Below are electron affinity, mean nearest-neighbour distance, minimum direct gap and ionisation energy of 11 films that contain magnesium. All values were calculated in SIESTA 5.4.2 with PW91.

```
crystal             crystal structure                    film  electron affinity (eV)  mean nearest-neighbour distance (Å)  minimum direct gap (eV)  ionisation energy (eV)
MgO(001)                    rock salt                  10.5 Å                     1.3                                 2.13                     3.80                   5.111
MgSe(11-20)                  wurtzite                  10.5 Å                     3.5                                 2.57                     2.84                   6.310
Mg2TeS(11-20)                       –   9 Å, S at the surface                     3.2                                 2.53                     2.75                   5.976
Mg2TeSe(11-20)                      –  9 Å, Se at the surface                     3.3                                 2.62                     2.71                   6.031
MgTe(11-20)                  wurtzite                  11.4 Å                     3.2                                 2.79                     2.69                   5.858
MgZnTe2(100)                   Pmn2_1                   6.7 Å                     3.0                                 2.69                     2.53                   5.524
MgZnSe2(11-20)                      –  8 Å, Se at the surface                     3.7                                 2.48                     2.32                   5.988
Mg2Zn2TeSe3(11-20)                  –  8 Å, Te at the surface                     3.5                                 2.50                     2.20                   5.734
Mg2ZnO3(001)                     Immm                  13.6 Å                     2.6                                 2.09                     1.48                   4.102
MgZnO2(11-20)                    R-3m                   7.5 Å                     3.5                                 2.06                     0.88                   4.382
CaMg2Bi2(0001)                  P-3m1                  22.8 Å                     2.9                                 3.01                     0.49                   3.369
```

The mean nearest-neighbour distance ranges from 2.06 Å for MgZnO2(11-20) to 3.01 Å for CaMg2Bi2(0001). The ionisation energy does not follow the mean nearest-neighbour distance in any clear way here.